Listed below are 9 films that contain zinc together with their ionisation energy, band gap and electron affinity, as calculated in GPAW 26.7.0 at the PBE+D3(BJ) level. Before these calculations, the structures were relaxed using PBE, which is not the method used for the values here.

```
crystal,crystal structure,film,ionisation energy (eV),band gap (eV),electron affinity (eV)
ZnS(11-20),wurtzite,3.8 Å,6.33,3.3,2.999
MgZn2SeS2(100),I-4m2,4.0 Å,5.95,2.9,3.083
ZnTe(110),zinc blende,4.4 Å,5.42,2.3,3.089
MgZnSe2(11-20),P3m1,6.2 Å,6.01,2.5,3.541
ZnBeTeS(11-20),R3m,5.9 Å,5.44,1.9,3.546
ZnSiN2(010),Pna2_1,9.5 Å,6.05,2.4,3.628
Zn2SeS(11-20),P3m1,7.9 Å,6.03,2.3,3.706
LiZnSb(10-10),P6_3mc,15.5 Å,4.24,0.3,3.902
ZnBe3O4(010),Amm2,17.0 Å,6.54,2.5,4.048
```

The highest ionisation energy in the table belongs to ZnBe3O4(010), at 6.54 eV, and the lowest to LiZnSb(10-10), at 4.24 eV. There is a tendency, rather than a strict rule, for a higher ionisation energy to accompany a larger band gap. One case running against this is ZnSiN2(010), whose ionisation energy (6.05 eV) exceeds that of MgZn2SeS2(100) (5.95 eV) while its band gap (2.4 eV) is smaller than that of MgZn2SeS2(100) (2.9 eV).